**Elastic constant C11 and mean nearest-neighbour distance of crystals of space group P4/nmm that contain lead, computed values**

All elastic constant C11 and mean nearest-neighbour distance values for the 6 crystals of space group P4/nmm that contain lead below were calculated in UPET at the PET-OMat-S level.

```
crystal,C11 (GPa),mean nearest-neighbour distance (Å)
SrTiBePb2,68,2.8605
CaMnPb,74,3.0195
ThPb2,89,3.2621
MnPbPF,84,2.3957
NaPbSb,24,3.2029
ZrCuPb2,117,2.9115
```

No consistent pattern links the mean nearest-neighbour distance to the elastic constant C11 among the crystals listed. The mean nearest-neighbour distance ranges from 2.3957 Å for MnPbPF up to 3.2621 Å for ThPb2.